### Effective electron mass and band gap for a set of crystals that contain bromine

PBE calculations performed in Quantum ESPRESSO provide the effective electron mass and band gap of the 6 crystals that contain bromine collected here. The crystal structures used here had previously been relaxed with PBEsol. The mean atomic mass is not a result of the calculations but follows directly from the chemical formula.

```
crystal    structure  electron mass (mₑ)  band gap (eV)  mean atomic mass (u)
TlBiBr4         Cmmm                 0.4           1.17                122.16
Li4BrCl3        C2/m                 0.5           5.63                 26.75
Cs5Br2Cl3       Cmmm                 0.3           4.90                 93.07
CsPbBr3         Amm2                 0.2           1.75                115.96
Rb5Br2Cl3       Immm                 0.4           4.57                 69.35
CaBr2           Pnnm                 0.8           4.59                 66.63
```

A higher mean atomic mass is, for most entries, accompanied by a smaller effective electron mass. This does not apply to every pair. TlBiBr4 has a higher mean atomic mass than Cs5Br2Cl3 (122.16 u and 93.07 u) and nevertheless a larger effective electron mass (0.4 mₑ and 0.3 mₑ). CaBr2 and CsPbBr3 mark the two ends of the effective electron mass range, at 0.8 mₑ and 0.2 mₑ respectively. Compared with measurement, band gaps from PBE are usually too small.